# Calculated maximum gap near the Fermi level and defect formation energy for germanium vacancies

Here are maximum gap near the Fermi level and defect formation energy for 13 germanium vacancies. Every value was calculated with PBEsol, using GPAW.

\begin{tabular}{lrrrr}
\hline
crystal & crystal structure & defect & max. gap near the Fermi level (eV) & defect formation energy (eV) \\
\hline
Ge3SnO8 & Immm & Ge vacancy (site 2 of 2), cell of 35 atoms & 1.312 & 11.790 \\
Mg2GeSnO6 & R3 & Ge vacancy, cell of 39 atoms & 2.721 & 11.598 \\
ZrHfGe2O8 & I-4m2 & Ge vacancy (site 2 of 2), cell of 35 atoms & 3.024 & 11.556 \\
ZrGe3O8 & Pmmm & Ge vacancy (site 3 of 3), cell of 35 atoms & 1.120 & 10.792 \\
SiGe3N4O2 & P1 & Ge vacancy (site 1 of 3), cell of 29 atoms & 2.099 & 10.222 \\
Si3Ge3N8 & Pm & Ge vacancy (site 2 of 3), cell of 27 atoms & 2.306 & 9.404 \\
Si2GeN4 & Cc & Ge vacancy, cell of 27 atoms & 2.668 & 8.587 \\
Ge2SiN4 & Cc & Ge vacancy (site 1 of 2), cell of 27 atoms & 1.955 & 8.460 \\
Si2Ge3SnN8 & C2 & Ge vacancy (site 1 of 2), cell of 27 atoms & 1.143 & 8.366 \\
Zr3Ge3N8 & R3 & Ge vacancy, cell of 27 atoms & 1.609 & 5.215 \\
Ge2SeS & – & Ge vacancy (next to 2 S and 1 Se), sheet, cell of 35 atoms & 0.954 & 0.784 \\
GeTe & R3m & Ge vacancy, −1.5\% biaxial strain in the (0001) plane, cell of 31 atoms & 0.286 & 0.537 \\
GeSe & – & Ge vacancy, sheet, cell of 35 atoms & 0.845 & 0.501 \\
\hline
\end{tabular}

Crystals with a larger maximum gap near the Fermi level mostly have a higher defect formation energy as well, though not in every case. The Ge vacancy in Si2GeN4 goes against this: its maximum gap near the Fermi level is larger than that of the Ge vacancy in Ge3SnO8 (2.668 eV against 1.312 eV), yet its defect formation energy is lower, 8.587 eV against 11.790 eV. Mean defect formation energy: 11.192 eV for the 5 crystals that contain oxygen, 5.232 eV for all the others. For the Ge vacancy in GeSe the defect formation energy is 0.501 eV, the lowest in the set, whereas the Ge vacancy in Ge3SnO8 reaches 11.790 eV, the highest.